Table of lattice parameter a and density for crystals with the wurtzite structure that contain sulfur

For 7 crystals with the wurtzite structure that contain sulfur I calculated the lattice parameter a and density with PET-OMAD-S, using UPET, and collected the results below. No calculation is behind the mean atomic mass. It is read off the formula.

| crystal | a (Å) | mean atomic mass (u) | density (g/cm³) |
|---|---|---|---|
| HgS | 4.154 | 116.33 | 7.6 |
| LuS | 3.988 | 103.52 | 6.9 |
| CdS | 4.126 | 72.23 | 4.8 |
| CuS | 3.577 | 47.80 | 4.7 |
| ZnS | 3.782 | 48.72 | 4.2 |
| BeS | 3.413 | 20.54 | 2.4 |
| MgS | 4.028 | 28.18 | 2.1 |

On the whole, lattice parameter a goes up with mean atomic mass: where the mean atomic mass is higher, the lattice parameter a tends to be larger too. ZnS and MgS go against this. ZnS has the higher mean atomic mass of the two (48.72 u against 28.18 u), yet its lattice parameter a is smaller: 3.782 Å against 4.028 Å. Here one element moves down its group (ZnS 3.782 Å, CdS 4.126 Å, HgS 4.154 Å), and the lattice parameter a keeps rising.